### Computed values for crystals of two elements: formation energies

The table below lists the calculated formation energies of 10 crystals of two elements, obtained with AM05 in VASP. Unlike the other columns, the mean atomic mass comes from the formula alone rather than from the calculations.

| crystal | structure | mean atomic mass (u) | formation energy (eV/atom) |
|---|---|---|---|
| CrSi | P6_3/mmc | 40.04 | 0.5194 |
| Mn3Ge | P6_3/mmc | 59.36 | -0.0970 |
| YCo5 | P6/mmm | 63.93 | -0.0733 |
| V3Sn | Pm-3n | 67.88 | -0.1159 |
| Zn3As2 | Pn-3m | 69.20 | 0.0645 |
| RhGe | zinc blende | 87.77 | 0.0770 |
| Ge7Pb | Pmm2 | 89.45 | 0.1014 |
| HfC | zinc blende | 95.25 | -0.2487 |
| NbW3 | Fm-3m | 161.11 | -0.0728 |
| InIr3 | Cu3Au type | 172.87 | 0.1539 |

Of all entries, CrSi shows the highest formation energy, 0.5194 eV/atom, and HfC the lowest, -0.2487 eV/atom. We find no consistent pattern linking the formation energy to the mean atomic mass in this table. Compare YCo5 (formation energy -0.0733 eV/atom, mean atomic mass 63.93 u) with NbW3 (formation energy -0.0728 eV/atom, mean atomic mass 161.11 u): nearly equal in formation energy, yet clearly apart in mean atomic mass.